## Band gaps in crystals that contain oxygen, calculated values

The table lists the band gaps of 12 crystals that contain oxygen, calculated with PBEsol in Quantum ESPRESSO 7.5. Structural relaxation preceded these calculations and used PBE. Mean atomic masses come from the chemical formulas, not from the calculations.

| crystal | mean atomic mass (u) | band gap (eV) |
|---|---|---|
| Ta2O5 (Pbam) | 63 | 2.9 |
| Ca4Zr4S11O (P1) | 45 | 1.3 |
| PbSb2O6 (P-31m) | 61 | 1.9 |
| KLaSn2O6 (P4/mmm) | 51 | 1.1 |
| ZrHfO4 (Pc) | 56 | 3.8 |
| Zr2NbO6 (Immm) | 41 | 0.0 |
| BaZr2PbO6 (P4/mmm) | 62 | 3.2 |
| HfO2 (fluorite) | 70 | 3.8 |
| Hf3SnO8 (C2/m) | 65 | 2.5 |
| LiRhO2 (Fd-3m) | 35 | 1.3 |
| CO2 (P3_221) | 15 | 6.0 |
| TaNbAs2O10 (P4mm) | 42 | 3.3 |

In this table, the band gap and the mean atomic mass show no clear relation. Of the crystals listed, CO2 has the largest band gap, at 6.0 eV, and Zr2NbO6 the smallest, at 0.0 eV.